### Maximum shift of a host atom, outward shift of the neighbours and maximum atomic spin moment computed for point defects in crystals that contain tellurium

For 15 point defects in crystals that contain tellurium, the maximum shift of a host atom, outward shift of the neighbours and maximum atomic spin moment were calculated with PBE+D3(BJ) in VASP 6.6.1 and collected in the table below.

| crystal | crystal structure | defect | max. shift of a host atom (Å) | mean outward shift of neighbours (Å) | max. spin moment of an atom (μB) |
|---|---|---|---|---|---|
| MnBi2Te2Se2 | R-3m | Mn-on-Te antisite, cell of 28 atoms | 0.358 | -0.354 | 4.27 |
| MnBi2Te4 | R-3m | Te vacancy (next to 3 Bi), cell of 27 atoms | 0.216 | -0.198 | 4.18 |
| V2Te3Se | P3m1 | Te vacancy (site 3 of 3), cell of 23 atoms | 1.952 | 0.330 | 0.87 |
| VTeSe | P-6m2 | Te-on-Se antisite, cell of 24 atoms | 0.069 | 0.069 | 0.85 |
| V2TeS3 | P3m1 | S-on-Te antisite, cell of 24 atoms | 0.075 | -0.052 | 0.83 |
| VMoTe2S2 | P3m1 | Te-on-Mo antisite, cell of 24 atoms | 0.305 | 0.220 | 0.64 |
| TiWTe2S2 | P-6m2 | S-on-W antisite, cell of 24 atoms | 0.287 | 0.153 | 0.30 |
| PbBi4Te7 | P-3m1 | Pb-on-Te antisite (site 4 of 4), cell of 36 atoms | 0.056 | 0.001 | 0.25 |
| BiSbTe2S | Cm | Bi vacancy (next to 3 S and 3 Te), cell of 29 atoms | 0.491 | 0.017 | 0.18 |
| BiTe | P-3m1 | Bi vacancy (site 3 of 3), cell of 35 atoms | 0.393 | -0.381 | 0.09 |
| Rb2Te | antifluorite | Rb vacancy, cell of 23 atoms | 0.162 | 0.106 | 0.09 |
| WMoTeSe3 | P3m1 | Se-on-W antisite (next to 6 Se), cell of 36 atoms | 0.199 | 0.131 | 0.03 |
| W2TeS3 | P3m1 | S vacancy (site 3 of 3), cell of 23 atoms | 0.038 | -0.036 | 0.02 |
| Ga4TeSeS2 | R3m | Se vacancy, cell of 31 atoms | 0.194 | -0.188 | 0.01 |
| ScSb3Te6 | R3m | Te vacancy (site 3 of 6), cell of 29 atoms | 0.320 | 0.293 | 0.00 |

The largest maximum atomic spin moment was calculated for the Mn-on-Te antisite in MnBi2Te2Se2, at 4.27 μB, and the smallest maximum atomic spin moment for the Te vacancy in ScSb3Te6, at 0.00 μB. Between the maximum shift of a host atom and the maximum atomic spin moment, the table revealed no consistent tendency.